Properties of crystals of two elements: maximum atomic spin moments

The following entries cover 8 crystals of two elements. Their maximum atomic spin moments are calculated values, obtained with LDA in GPAW. Structural relaxation had been carried out earlier with rVV10. Mean atomic masses are derived from the formulae, not from the calculations.

| crystal | mean atomic mass (u) | max. spin moment of an atom (μB) |
|---|---|---|
| NiO (rock salt) | 37.35 | 0.0 |
| VCl3 (R-3) | 39.32 | 1.7 |
| CrCl3 (P3_212) | 39.59 | 2.7 |
| FeCl2 (CdI2 type) | 42.25 | 3.4 |
| NiCl2 (P4/mmm) | 43.20 | 0.9 |
| CoCl2 (R-3m) | 43.28 | 2.4 |
| ReTe2 (Pa-3) | 147.14 | 0.0 |
| ReTe2 (CdI2 type) | 147.14 | 0.8 |

Within this set, knowing the mean atomic mass of a crystal says little about its maximum atomic spin moment.